Maximum shift of a host atom, gap between filled and empty levels and outward shift of the neighbours across sulfur vacancies

The numbers below are calculated, not measured. They give maximum shift of a host atom, gap between filled and empty levels and outward shift of the neighbours for 9 sulfur vacancies, from r2SCAN runs in VASP.

\begin{tabular}{lrrrrr}
\hline
crystal & crystal structure & defect & max. shift of a host atom (Å) & gap between filled and empty levels (eV) & mean outward shift of neighbours (Å) \\
\hline
ZrSnS4 & Imma & S vacancy (next to 1 Sn and 2 Zr), cell of 23 atoms & 0.49 & 0.2 & 0.091 \\
Zn2Hg2SeS3 & P3m1 & S vacancy (next to 1 Hg and 3 Zn), cell of 31 atoms & 1.69 & 0.5 & -0.149 \\
Ba2Li2CS & P-6m2 & S vacancy, cell of 23 atoms & 0.12 & 0.4 & -0.118 \\
MgS & rock salt & S vacancy, cell of 53 atoms & 0.07 & 1.7 & -0.071 \\
V2SiS2N2 & P-6m2 & S vacancy, cell of 27 atoms & 0.38 & 0.0 & 0.078 \\
ZrSiS & P4/nmm & S vacancy, cell of 23 atoms & 0.06 & 0.0 & 0.020 \\
CdZnS2 & P-4m2 & S vacancy, cell of 31 atoms & 0.66 & 2.0 & -0.125 \\
Zn2CdS3 & P3m1 & S vacancy (next to 3 Cd and 1 Zn), cell of 23 atoms & 0.49 & 2.0 & -0.258 \\
Sn2SeS3 & Imm2 & S vacancy (site 1 of 3), cell of 23 atoms & 0.56 & 0.0 & 0.024 \\
\hline
\end{tabular}

The S vacancy in ZrSnS4 has the largest outward shift of the neighbours, at 0.091 Å. The S vacancy in Zn2CdS3 has the smallest, at -0.258 Å. Crystals with a larger gap between filled and empty levels mostly have a smaller outward shift of the neighbours. It's a tendency, not a rule. The trend breaks for the S vacancy in ZrSnS4 and the S vacancy in ZrSiS. Their gaps between filled and empty levels are 0.2 eV and 0.0 eV, their outward shifts of the neighbours 0.091 Å and 0.020 Å. So the S vacancy in ZrSnS4 has the larger gap between filled and empty levels but a larger outward shift of the neighbours. The 3 crystals that contain zinc have a mean outward shift of the neighbours of -0.177 Å. The others average 0.004 Å.